We calculate the outward shift of the neighbours, maximum shift of a host atom, defect formation energy and maximum atomic spin moment of 7 point defects in crystals that contain silicon with r2SCAN+D3(BJ)-ATM, using the unnamed code, and collect the results in the table below.

```
crystal        crystal structure                                      defect  mean outward shift of neighbours (Å)  max. shift of a host atom (Å)  defect formation energy (eV)  max. spin moment of an atom (μB)
SiGeSn2O8                     P2  Sn vacancy (site 1 of 2), cell of 47 atoms                                 0.024                           0.15                         12.09                               0.7
MgSiO3                       R3c                Mg vacancy, cell of 39 atoms                                 0.088                           0.16                          9.09                               0.3
Zr2HfTiSi4O16                 C2  Si vacancy (site 1 of 3), cell of 23 atoms                                 0.149                           0.21                         13.85                               0.7
SiGe4SnN8                    I-4                Ge vacancy, cell of 27 atoms                                 0.064                           0.24                          7.85                               0.6
MgZnSi2N4                     Pc  Si vacancy (site 1 of 2), cell of 31 atoms                                 0.264                           0.31                         11.52                               0.6
Y2Si2O7                     C2/m                Si vacancy, cell of 32 atoms                                 0.171                           0.59                         16.11                               0.9
SnSiO4                    C222_1                Si vacancy, cell of 23 atoms                                -0.300                           0.96                         14.25                               1.1
```

For maximum atomic spin moment, the values run between 0.3 μB for the Mg vacancy in MgSiO3 and 1.1 μB for the Si vacancy in SnSiO4. Most crystals that have a higher defect formation energy also show a larger maximum atomic spin moment. One departure is seen for the Mg vacancy in MgSiO3, whose defect formation energy of 9.09 eV is higher than the 7.85 eV of the Ge vacancy in SiGe4SnN8, while its maximum atomic spin moment of 0.3 μB is smaller than the 0.6 μB of the Ge vacancy in SiGe4SnN8. Each defect is neutral, and its energy counts atoms exchanged with the pure elements.